## Electron affinity, minimum direct gap and ionisation energy of films that contain oxygen

Calculations with PW91, carried out in VASP 6.6.1, yielded the electron affinity, minimum direct gap and ionisation energy of the 16 films that contain oxygen shown in the table. The crystal structures had previously been relaxed with PBEsol.

| crystal | crystal structure | film | electron affinity (eV) | minimum direct gap (eV) | ionisation energy (eV) |
|---|---|---|---|---|---|
| Ba2CaB2O6(100) | C2/m | 12.6 Å | 1.10 | 2.965 | 4.068 |
| Ca2SnO4(010) | Pbam | 14.5 Å | 2.35 | 2.842 | 5.141 |
| Ta2O5(010) | Cmmm | 6.5 Å | 3.69 | 2.990 | 5.654 |
| ZnO(10-10) | wurtzite | 5.6 Å | 4.52 | 1.332 | 5.852 |
| TiZnO3(0001) | R-3 | 4.6 Å | 3.31 | 3.094 | 6.045 |
| TiO2(001) | I4_1/amd | 7.2 Å | 4.71 | 1.905 | 6.273 |
| Sc2O3(100) | C2/m | 16.9 Å | 2.78 | 3.796 | 6.576 |
| HfTiO4(100) | I-4m2 | 7.8 Å | 3.88 | 3.298 | 6.883 |
| YNbO4(010) | P2/c | 10.8 Å | 3.93 | 3.272 | 7.066 |
| ZrHfO4(100) | P2_1 | 10.1 Å | 3.71 | 3.491 | 7.131 |
| YTaO4(010) | P2/c | 16.3 Å | 3.56 | 4.244 | 7.670 |
| SnSiO4(010) | – | 9 Å, O at the surface | 5.83 | 2.038 | 7.872 |
| HfSiO4(110) | I4_1/amd | 7.0 Å | 3.59 | 4.330 | 7.916 |
| SnO2(100) | rutile | 9.5 Å | 6.45 | 1.697 | 8.148 |
| GeSnO4(010) | P2_1/c | 9.3 Å | 6.37 | 1.788 | 8.159 |
| SiO2(0001) | P3_121 | 10.9 Å | 4.75 | 3.746 | 8.429 |

The ionisation energy ranges from 4.068 eV for Ba2CaB2O6(100) to 8.429 eV for SiO2(0001). Crystals with a higher ionisation energy tend to have a larger electron affinity as well. The tendency is not followed by YTaO4(010) and ZnO(10-10). Although the ionisation energy of YTaO4(010) is higher (7.670 eV against 5.852 eV), its electron affinity is smaller than that of ZnO(10-10) (3.56 eV against 4.52 eV). SnSiO4(010) and HfSiO4(110) have nearly the same ionisation energy (7.872 eV and 7.916 eV), but clearly different values of electron affinity (5.83 eV and 3.59 eV). The mean ionisation energy is 8.072 eV among the 3 crystals that contain silicon and 6.513 eV among the others.